## Effective electron mass, transverse speed of sound and maximum zone-centre phonon frequency without LO shift of crystals of three elements

The effective electron mass, transverse speed of sound and maximum zone-centre phonon frequency without LO shift shown for these 10 crystals of three elements come from PBEsol calculations run in CP2K.

| crystal | electron mass (mₑ) | transverse speed of sound (km/s) | max. phonon at Γ, no LO shift (cm⁻¹) |
|---|---|---|---|
| In3IBr2 (P-6m2) | 0.148 | 0.9 | 114.1 |
| CsLiI2 (P-3m1) | 0.324 | 1.2 | 237.8 |
| Hg2As3I (C2/c) | 0.118 | 1.5 | 251.8 |
| RbCdBr3 (cubic perovskite) | 0.134 | 1.7 | 156.7 |
| AlGa4As5 (I-4) | 0.030 | 2.9 | 342.8 |
| SnSiO4 (F-43m) | 0.455 | 3.0 | 1047.9 |
| HfSiS4 (I4_1/amd) | 0.326 | 3.2 | 578.6 |
| TaCoSi (half-Heusler) | 1.540 | 3.5 | 347.4 |
| NbFeP (half-Heusler) | 0.263 | 4.0 | 327.5 |
| Sc3AlO6 (R3) | 2.353 | 4.8 | 659.8 |

In most cases, a crystal with a higher transverse speed of sound also has a higher maximum zone-centre phonon frequency without LO shift. Compared with SnSiO4, NbFeP has the higher transverse speed of sound (4.0 km/s against 3.0 km/s) and still the lower maximum zone-centre phonon frequency without LO shift (327.5 cm⁻¹ against 1047.9 cm⁻¹). The highest transverse speed of sound is found for Sc3AlO6 and the lowest for In3IBr2, with 4.8 km/s and 0.9 km/s. Crystals that contain iodine, 3 in number, average 1.2 km/s in transverse speed of sound. The remaining ones average 3.3 km/s.